# Crystals of three elements and their calculated mean nearest-neighbour distance, minimum direct gap and effective hole mass

Listed here are 9 crystals of three elements together with their mean nearest-neighbour distance, minimum direct gap and effective hole mass, which were computed with PBE+D3 using SIESTA.

```
crystal    structure  mean nearest-neighbour distance (Å)  minimum direct gap (eV)  hole mass (mₑ)
Zn5Te4Se         R3m                                 2.61                    0.788             0.2
CaZn2P2        P-3m1                                 2.53                    1.167             0.2
In3BP4         P-43m                                 2.26                    1.000             0.5
Cd5Pb3Te8         Cm                                 2.88                    1.062             0.6
Li4AsH        I4_1/a                                 1.94                    1.317             0.9
MgZnO2          R-3m                                 2.12                    2.899             1.1
NaLaO2          R-3m                                 2.49                    4.384             1.3
BaClF         P4/nmm                                 2.83                    5.869             1.7
CsAgF2        P4/mmm                                 2.79                    2.024             1.9
```

Taken separately, the 3 crystals that contain zinc average 0.5 mₑ in effective hole mass, and the rest average 1.1 mₑ. In general, a larger minimum direct gap goes along with a larger effective hole mass in this set. NaLaO2 and CsAgF2 go against this: NaLaO2 has the larger minimum direct gap of the two (4.384 eV against 2.024 eV), yet its effective hole mass is smaller (1.3 mₑ against 1.9 mₑ).